Calculated values (PBE, SIESTA 5.4.2) of the distance to the site's neighbours and density of states near the Fermi level for 6 point defects in crystals that contain sulfur follow.

| crystal | crystal structure | defect | mean distance to neighbours (Å) | DOS within 0.4 eV of the Fermi level (states/eV per atom) |
|---|---|---|---|---|
| ZnCuS2 | P-4m2 | 12.5% In | 2.5016 | 0.578 |
| Ni3Sn2S2 | R-3m | 25% P | 2.2068 | 0.566 |
| ZrHfGe2S8 | P422 | 12.5% N | 1.9113 | 0.271 |
| TaWS4 | – | 12.5% Cl, sheet | 2.5294 | 0.261 |
| LiScTaS4 | P2/m | 12.5% Cl | 2.9550 | 0.251 |
| HfSnS4 | – | 12.5% Cl, sheet | 2.7797 | 0.167 |

Of all entries, ZnCuS2 with 12.5% In has the highest density of states near the Fermi level, at 0.578 states/eV per atom, and HfSnS4 with 12.5% Cl the lowest, at 0.167 states/eV per atom. Crystals with a higher density of states near the Fermi level mostly have a smaller distance to the site's neighbours. ZnCuS2 with 12.5% In and ZrHfGe2S8 with 12.5% N do not fit. The density of states near the Fermi level is higher for ZnCuS2 with 12.5% In (0.578 states/eV per atom against 0.271 states/eV per atom), while the distance to the site's neighbours of ZnCuS2 with 12.5% In is larger (2.5016 Å against 1.9113 Å).